Substitution energy, distance to the site's neighbours and change in volume per atom across germanium-doped crystals

The table covers 8 germanium-doped crystals. Each row gives the substitution energy, distance to the site's neighbours and change in volume per atom as calculated with PBE+D3(BJ) in VASP 6.6.1.

```
crystal      crystal structure                                                              defect  substitution energy (eV)  mean distance to neighbours (Å)  change in volume (%)
Al3NO3                    R-3m                                          Ge-doped, cell of 28 atoms                       8.9                           2.2544                  7.63
GaIn3Se3S                 P3m1  Ge-doped, +3% biaxial strain in the (0001) plane, cell of 32 atoms                       1.3                           2.6219                 -0.14
Bi2Sb2Te3S3                R3m                                          Ge-doped, cell of 30 atoms                       0.8                           2.8302                 -1.72
GaInS2                     R3m                                          Ge-doped, cell of 28 atoms                       1.6                           2.5423                  0.91
LiInI2Br2                 P2/m                                          Ge-doped, cell of 24 atoms                       1.4                           2.8013                 -1.56
Ga2In2Se3S                P3m1                                          Ge-doped, cell of 32 atoms                       1.4                           2.5546                  0.60
Sb2TeSe2                  R-3m  Ge-doped, +3% biaxial strain in the (0001) plane, cell of 35 atoms                       0.4                           2.9926                 -0.67
RhAsI                     P3m1                                          Ge-doped, cell of 27 atoms                       0.2                           2.4336                  0.30
```

There is a tendency for the change in volume per atom to be smaller where the distance to the site's neighbours is larger. Ge-doped GaInS2 has a larger distance to the site's neighbours than Ge-doped RhAsI (2.5423 Å vs. 2.4336 Å), yet the change in volume per atom of Ge-doped GaInS2 is larger: 0.91 % vs. 0.30 %. The extremes of the change in volume per atom are Ge-doped Al3NO3 at 7.63 % and Ge-doped Bi2Sb2Te3S3 at -1.72 %.

All defects here are neutral. Their energies refer to atoms exchanged with the pure elements.